### Computed values for crystals that contain aluminium: density of states near the Fermi level, volume per atom and formation energy

The table lists the density of states near the Fermi level, volume per atom and formation energy of 16 crystals that contain aluminium, calculated with PBEsol in VASP 6.6.1. Whether every crystal here can be made is not something these calculations answer, and some exist only on paper.

| crystal | DOS within 0.2 eV of the Fermi level (states/eV per atom) | volume per atom (Å³) | formation energy (eV/atom) |
|---|---|---|---|
| TiAlTlAs2 (P-4m2) | 0.72 | 24.656 | -0.20 |
| AlIn3P4 (I-43m) | 0.37 | 19.192 | 0.10 |
| LuAl5 (P6/mmm) | 0.55 | 18.465 | -0.12 |
| Hf6Al2CN (C2/m) | 0.51 | 16.632 | -0.85 |
| Hf2Al3Cu (Cm) | 0.36 | 16.631 | -0.40 |
| AlAu5 (P-62m) | 0.29 | 16.598 | -0.18 |
| AlAg2Ir2As (P4mm) | 0.19 | 16.576 | -0.16 |
| ScVAlAs (Pm) | 0.48 | 16.299 | -0.42 |
| Ti2TaAl2W3 (C2) | 1.11 | 15.697 | -0.13 |
| ZrTaAlC (P-3m1) | 0.33 | 15.495 | -0.62 |
| Al4Pt3Ir (Pm) | 0.33 | 14.916 | -0.87 |
| TiAlIr (I4mm) | 0.85 | 14.684 | -0.74 |
| Ti2Al3Co (P4mm) | 0.81 | 14.406 | -0.33 |
| AlNiRu (Cmcm) | 0.91 | 12.537 | -0.25 |
| AlFe6Ge2 (P-62m) | 0.85 | 11.830 | -0.11 |
| Al2B2AsN3 (Cm) | 0.14 | 11.723 | -0.52 |

Sorting the crystals by density of states near the Fermi level leaves the formation energy without any clear order, so the two appear unrelated in this set. The density of states near the Fermi level ranges from 0.14 states/eV per atom for Al2B2AsN3 to 1.11 states/eV per atom for Ti2TaAl2W3. If we take only the 4 crystals that contain titanium, the mean density of states near the Fermi level is 0.87 states/eV per atom. The crystals outside this group give a mean of 0.44 states/eV per atom.